For 8 crystals of space group I4mm we calculated the formation energy and density with MACE-MPA-0 in MACE, and the results are in the table below.

```json
[
  {"crystal": "GdCo2SiGe", "formation energy (eV/atom)": -0.707, "density (g/cm³)": 8.0},
  {"crystal": "Sr3ZrHfO7", "formation energy (eV/atom)": -3.347, "density (g/cm³)": 5.9},
  {"crystal": "Ca3HfSnO7", "formation energy (eV/atom)": -2.863, "density (g/cm³)": 5.2},
  {"crystal": "SnPb3O4", "formation energy (eV/atom)": -1.311, "density (g/cm³)": 7.6},
  {"crystal": "BaNi2SiPb", "formation energy (eV/atom)": -0.301, "density (g/cm³)": 7.2},
  {"crystal": "Ba2Pd4SbAsP2", "formation energy (eV/atom)": -0.767, "density (g/cm³)": 7.0},
  {"crystal": "Sr2ZrTi2SnPb2O12", "formation energy (eV/atom)": -2.667, "density (g/cm³)": 6.7},
  {"crystal": "PrInPdO4", "formation energy (eV/atom)": -1.834, "density (g/cm³)": 7.4}
]
```

Of all crystals in the table, GdCo2SiGe has the highest density (8.0 g/cm³) and Ca3HfSnO7 the lowest density (5.2 g/cm³). On the whole, the density and the formation energy go up together: a higher density tends to come with a higher formation energy.

SnPb3O4 and BaNi2SiPb do not follow this. The density of SnPb3O4 is higher (7.6 g/cm³ versus 7.2 g/cm³), but its formation energy of −1.311 eV/atom is lower than the −0.301 eV/atom of BaNi2SiPb. PrInPdO4 and Ba2Pd4SbAsP2 are a further case. With a density of 7.4 g/cm³ against 7.0 g/cm³, PrInPdO4 has the higher density, and still its formation energy is lower: −1.834 eV/atom for PrInPdO4, −0.767 eV/atom for Ba2Pd4SbAsP2. If we split the table, the 5 crystals that contain oxygen average 6.6 g/cm³ in density, and the remaining ones 7.4 g/cm³.